**Films that contain manganese: work function and maximum atomic spin moment**

The table lists the work function and maximum atomic spin moment of 7 films that contain manganese, calculated with LDA in GPAW 26.7.0. A relaxation with PBEsol provides the crystal structures used here.

```
crystal          crystal structure                     film  work function (eV)  max. spin moment of an atom (μB)
MnBe3(111)              Cu3Au type                    7.4 Å                5.23                               0.0
MgMnGe(001)                      –  13 Å, Mg at the surface                3.70                               1.9
MgMn2CdGe2(001)                  –  13 Å, Cd at the surface                4.38                               2.0
MnAlGe(001)                 P4/nmm                    5.8 Å                4.78                               2.0
LiMnAs(100)                 P4/nmm                    9.6 Å                3.66                               2.8
MnZn2Se3(001)                    –   8 Å, Zn at the surface                4.70                               3.7
MnSe(001)                        –   8 Å, Mn at the surface                4.60                               4.0
```

Across these crystals, the work function does not follow the maximum atomic spin moment in any clear way.